Results for point defects in crystals that contain indium: defect formation energy, density of states near the Fermi level, maximum shift of a host atom and outward shift of the neighbours

For 10 point defects in crystals that contain indium, defect formation energy, density of states near the Fermi level, maximum shift of a host atom and outward shift of the neighbours were calculated with r2SCAN in the unnamed plane-wave code. The table sums up what came out.

```
crystal      crystal structure                                             defect  defect formation energy (eV)  DOS within 0.4 eV of the Fermi level (states/eV per atom)  max. shift of a host atom (Å)  mean outward shift of neighbours (Å)
Ga4In2Sb3P3               Pmm2  In-on-Ga antisite (next to 4 P), cell of 24 atoms                           0.0                                                       0.02                           0.13                                  0.12
InBP2                     P3m1                 In-on-B antisite, cell of 36 atoms                          -1.3                                                       0.07                           0.45                                  0.39
Sc4InN3               P6_3/mmc          N vacancy (site 2 of 2), cell of 47 atoms                           4.9                                                       0.29                           0.10                                  0.09
RbIn2Au4                I4/mcm                       In vacancy, cell of 27 atoms                           1.5                                                       0.30                           0.09                                 -0.03
Ga2InAu2              P6_3/mmc                Au-on-In antisite, cell of 30 atoms                           0.9                                                       0.33                           0.03                                 -0.01
In4CuAg                   I422                Ag-on-Cu antisite, cell of 24 atoms                          -0.2                                                       0.35                           0.08                                  0.07
InNi3Sn2                P6/mmm                       In vacancy, cell of 35 atoms                           2.4                                                       0.46                           0.04                                  0.04
InBiSbAs                   R3m                Bi-on-As antisite, cell of 28 atoms                          -0.1                                                       0.52                           0.23                                  0.19
InMo6As                   Pm-3                As-on-In antisite, cell of 32 atoms                          -0.5                                                       0.53                           0.06                                 -0.06
La4InTe3                I4/mmm         Te vacancy (site 1 of 2), cell of 31 atoms                           4.7                                                       0.54                           0.05                                 -0.02
```

- In most cases a larger outward shift of the neighbours goes along with a larger maximum shift of a host atom.
- The Au-on-In antisite in Ga2InAu2 and the As-on-In antisite in InMo6As are a case where it does not hold. The Au-on-In antisite in Ga2InAu2 has -0.01 Å for outward shift of the neighbours and the As-on-In antisite in InMo6As has -0.06 Å, yet the maximum shift of a host atom of the Au-on-In antisite in Ga2InAu2 is smaller, at 0.03 Å against 0.06 Å.
- The same kind of exception shows up for the In vacancy in InNi3Sn2 and the In vacancy in RbIn2Au4. Although the In vacancy in InNi3Sn2 has the larger outward shift of the neighbours of the two (0.04 Å vs. -0.03 Å), its maximum shift of a host atom of 0.04 Å is smaller than the 0.09 Å of the In vacancy in RbIn2Au4.
- The In-on-B antisite in InBP2 comes out on top for outward shift of the neighbours with 0.39 Å, while the As-on-In antisite in InMo6As sits at the bottom with -0.06 Å.

We treat the defects as neutral and take the pure elements as the source and sink for exchanged atoms.